# Summary of elastic constant C44, elastic constant C13 and shear modulus for crystals of space group P3m1

Calculated values of elastic constant C44, elastic constant C13 and shear modulus are given below for 11 crystals of space group P3m1. All were obtained with PET-OMat-S in UPET.

| crystal | C44 (GPa) | C13 (GPa) | shear modulus (GPa) |
|---|---|---|---|
| Al2InBi3 | 15 | 18.75 | 17.5 |
| Zn6TeS5 | 25 | 34.08 | 29.3 |
| CdGePN | 26 | 34.36 | 36.2 |
| Mg2Cd2HgS5 | 17 | 37.73 | 17.9 |
| Ge2PbC3 | 83 | 53.92 | 94.8 |
| Y3Sc2AlN6 | 111 | 79.88 | 106.9 |
| ZrHfCN | 117 | 104.43 | 144.0 |
| Hf2CrCN2 | 140 | 131.54 | 139.3 |
| TaNbCr2C2 | 67 | 139.62 | 98.9 |
| TaW2MoCN3 | 222 | 181.14 | 219.7 |
| TaVN2 | 29 | 196.92 | 34.3 |

The shear modulus and the elastic constant C44 tend to rise together, with a higher shear modulus usually accompanied by a higher elastic constant C44. The tendency does not hold for CdGePN compared with TaVN2. With shear modulus values of 36.2 GPa and 34.3 GPa, their elastic constants C44 are 26 GPa and 29 GPa, so the elastic constant C44 of CdGePN is lower.